For 13 films that contain tantalum I ran r2SCAN calculations in the unnamed plane-wave code. The table shows the resulting mean nearest-neighbour distance, density of states near the Fermi level and surface energy.

| crystal | crystal structure | film | mean nearest-neighbour distance (Å) | DOS within 0.2 eV of the Fermi level (states/eV per atom) | surface energy (J/m²) |
|---|---|---|---|---|---|
| Ta2NbO6(10-10) | P-3m1 | 9.4 Å | 1.98 | 0.322 | 0.688 |
| Ta4WMo5(110) | P4/mmm | 4.5 Å | 2.63 | 1.238 | 3.027 |
| TaCo3(111) | Cu3Au type | 8.3 Å | 2.48 | 1.261 | 3.098 |
| Ta2CS(11-20) | R-3m | 11.3 Å | 2.26 | 0.455 | 2.142 |
| Ta4W(100) | I4/m | 3.6 Å | 2.66 | 1.264 | 3.068 |
| Ta6Al7(10-11) | R-3m | 13.1 Å | 2.64 | 0.601 | 2.169 |
| TaNbC2(010) | R-3m | 9.4 Å | 2.16 | 0.335 | 3.286 |
| Ta8Pd(100) | I4/mmm | 14.4 Å | 2.79 | 0.927 | 3.330 |
| HfTa2NbC4(010) | C2/m | 7.9 Å | 2.15 | 0.330 | 3.515 |
| TiTaNb2C4(110) | P4mm | 6.6 Å | 2.14 | 0.277 | 1.575 |
| TiTaSi4(010) | Amm2 | 5.3 Å | 2.48 | 0.602 | 2.043 |
| TiTaAl4(010) | Amm2 | 7.8 Å | 2.74 | 0.459 | 1.932 |
| Ta2Nb4C3(110) | C2/m | 9.2 Å | 2.13 | 0.528 | 3.393 |

Ta8Pd(100) has the largest mean nearest-neighbour distance in the table at 2.79 Å, and Ta2NbO6(10-10) has the smallest mean nearest-neighbour distance at 1.98 Å. Crystals with a higher density of states near the Fermi level mostly have a larger mean nearest-neighbour distance as well, though not in every case. I'd point to TaCo3(111) and TiTaAl4(010) as one exception. The density of states near the Fermi level is 1.261 states/eV per atom for TaCo3(111) and 0.459 states/eV per atom for TiTaAl4(010), while the mean nearest-neighbour distance is 2.48 Å for TaCo3(111) and 2.74 Å for TiTaAl4(010), so the mean nearest-neighbour distance of TaCo3(111) is smaller despite its higher density of states near the Fermi level. Likewise, Ta2Nb4C3(110) has a higher density of states near the Fermi level than TaNbC2(010) (0.528 states/eV per atom compared with 0.335 states/eV per atom), and still its mean nearest-neighbour distance is smaller, at 2.13 Å compared with 2.16 Å. Ta2CS(11-20) and TiTaAl4(010) are a good example that a similar density of states near the Fermi level doesn't mean a similar mean nearest-neighbour distance. The density of states near the Fermi level values are 0.455 states/eV per atom and 0.459 states/eV per atom, the mean nearest-neighbour distance values 2.26 Å and 2.74 Å.